For 6 point defects in crystals that contain niobium, we calculated substitution energy, change in volume per atom and distance to the site's neighbours with r2SCAN as implemented in the unnamed plane-wave code, and the results are collected below.

| crystal | crystal structure | defect | substitution energy (eV) | change in volume (%) | mean distance to neighbours (Å) |
|---|---|---|---|---|---|
| Ta2Nb2C3 | R3m | V-doped, cell of 28 atoms | 0.377 | -1.022 | 2.021 |
| Ta2NbN3 | R32 | V-doped, cell of 24 atoms | 0.275 | -1.495 | 2.201 |
| Ta2NbP3 | Amm2 | W-doped, cell of 30 atoms | 0.977 | -0.687 | 2.502 |
| Nb4As3P | Cm | Sb-doped, cell of 48 atoms | 2.313 | 1.336 | 2.704 |
| NbAl3 | I4/mmm | Ni-doped, cell of 36 atoms | 1.276 | -0.519 | 2.784 |
| Nb3In | Pm-3n | Ta-doped, cell of 32 atoms | 0.116 | 0.029 | 3.078 |

At one end of the change in volume per atom range we find Sb-doped Nb4As3P with 1.336 %, and at the other end V-doped Ta2NbN3 with -1.495 %. If you compare crystals two at a time, the one with the larger distance to the site's neighbours mostly also has the larger change in volume per atom. The tendency does not hold for V-doped Ta2NbN3 and V-doped Ta2Nb2C3. The distance to the site's neighbours is 2.201 Å for V-doped Ta2NbN3 and 2.021 Å for V-doped Ta2Nb2C3, while the change in volume per atom is -1.495 % and -1.022 % respectively, so the change in volume per atom of V-doped Ta2NbN3 is smaller. Among the crystals that contain tantalum, 3 in number, the mean change in volume per atom is -1.068 %. For the other crystals it is 0.282 %. We treat neutral defects only, with energies given for exchange of atoms with the pure elements.